This table holds 9 crystals of space group R3m. The estimated Vickers hardness and minimum optical phonon frequency shown for each were calculated with LDA in VASP 6.6.1.

\begin{tabular}{lrr}
\hline
crystal & estimated Vickers hardness (GPa) & min. optical phonon at Γ (cm⁻¹) \\
\hline
GaIn3SbP3 & 5 & 53.53 \\
AlIn4As2P3 & 5 & 34.59 \\
Al3Ga2As5 & 6 & 47.37 \\
AlGa4As3P2 & 7 & 49.54 \\
Al2PN & 8 & 150.03 \\
AlBAs2 & 9 & 85.65 \\
GaBP2 & 13 & 125.39 \\
AlB3As2P2 & 14 & 89.98 \\
B2PN & 30 & 293.47 \\
\hline
\end{tabular}

The 4 crystals that contain boron have a mean estimated Vickers hardness of 16 GPa. For the others the mean is 6 GPa. On the whole, estimated Vickers hardness rises with minimum optical phonon frequency in this table, though not in every case. Not every pair fits. The estimated Vickers hardness of Al2PN is lower than that of AlB3As2P2 (8 GPa against 14 GPa), although the minimum optical phonon frequency of Al2PN is higher (150.03 cm⁻¹ against 89.98 cm⁻¹).